## Computed net spin moment per atom, formation energy and mean nearest-neighbour distance of crystals that contain oxygen

Listed below are 11 crystals that contain oxygen. For each, the net spin moment per atom, formation energy and mean nearest-neighbour distance were calculated with r2SCAN, using VASP 6.6.1.

| crystal | structure | net moment per atom (μB) | formation energy (eV/atom) | mean nearest-neighbour distance (Å) |
|---|---|---|---|---|
| NdO | rock salt | 1.8 | -3.1809 | 2.5057 |
| GdLuO3 | P3m1 | 1.4 | -3.7685 | 2.2679 |
| CrHO2 | Pmn2_1 | 0.8 | -1.9341 | 1.3788 |
| TiNi2O4 | spinel | 0.6 | -2.1358 | 1.9051 |
| La2MnNiO6 | Fm-3m | 0.5 | -2.8606 | 2.0579 |
| NaNiO2 | R-3m | 0.2 | -1.4160 | 2.0596 |
| Ta2NiO6 | P4_2/mnm | 0.2 | -2.7210 | 1.9899 |
| Sr2HfCrO6 | Fm-3m | 0.2 | -3.1918 | 2.1043 |
| Sr3Zr2RuO9 | P4/mmm | 0.1 | -3.0729 | 2.1877 |
| LiV2O5 | Pnma | 0.1 | -2.6277 | 1.7323 |
| SrTiO2 | R3m | 0.0 | -2.4261 | 2.0453 |

NaNiO2 has the highest formation energy, with -1.4160 eV/atom. GdLuO3 has the lowest, with -3.7685 eV/atom. In most cases, the crystal with the larger mean nearest-neighbour distance has the lower formation energy. Some pairs break this pattern. NaNiO2 and LiV2O5 go against this tendency. NaNiO2 has the larger mean nearest-neighbour distance of the two (2.0596 Å against 1.7323 Å). Yet its formation energy is higher (-1.4160 eV/atom against -2.6277 eV/atom). NaNiO2 and SrTiO2 have nearly the same mean nearest-neighbour distance, at 2.0596 Å and 2.0453 Å. Their values of the formation energy differ clearly, at -1.4160 eV/atom and -2.4261 eV/atom.